## Calculated electron affinity, band gap and ionisation energy for films that contain cadmium

This table holds calculated values of the electron affinity, band gap and ionisation energy for 6 films that contain cadmium. The calculations were done in VASP 6.6.1 at the MS2 level. All structures had first been relaxed with PBEsol, and the calculations were then done on those structures.

<table>
<tr><th>crystal</th><th>crystal structure</th><th>film</th><th>electron affinity (eV)</th><th>band gap (eV)</th><th>ionisation energy (eV)</th></tr>
<tr><td>CdGeAs2(110)</td><td>I-42d</td><td>6.3 Å</td><td>4.79</td><td>0.42</td><td>5.207</td></tr>
<tr><td>Cd3Se2S(10-10)</td><td>–</td><td>11 Å, S at the surface</td><td>4.40</td><td>1.59</td><td>5.992</td></tr>
<tr><td>CdSe(10-10)</td><td>–</td><td>11 Å, Se at the surface</td><td>4.37</td><td>1.45</td><td>5.820</td></tr>
<tr><td>Cd3TeSe2(10-10)</td><td>–</td><td>11 Å, Te at the surface</td><td>4.19</td><td>1.00</td><td>5.189</td></tr>
<tr><td>Cd3Te2Se(110)</td><td>–</td><td>14 Å, Se at the surface</td><td>4.18</td><td>1.29</td><td>5.469</td></tr>
<tr><td>CdTe(110)</td><td>–</td><td>14 Å, Te at the surface</td><td>3.85</td><td>1.52</td><td>5.366</td></tr>
</table>

The band gap ranges from 0.42 eV for CdGeAs2(110) up to 1.59 eV for Cd3Se2S(10-10). There is a general tendency for the band gap to be larger in crystals whose ionisation energy is higher. Not every pair follows this. Although CdGeAs2(110) has a higher ionisation energy than Cd3TeSe2(10-10) (5.207 eV against 5.189 eV), its band gap is smaller (0.42 eV against 1.00 eV). CdGeAs2(110) and Cd3TeSe2(10-10) have nearly the same ionisation energy (5.207 eV and 5.189 eV), yet their values of band gap differ clearly: 0.42 eV against 1.00 eV.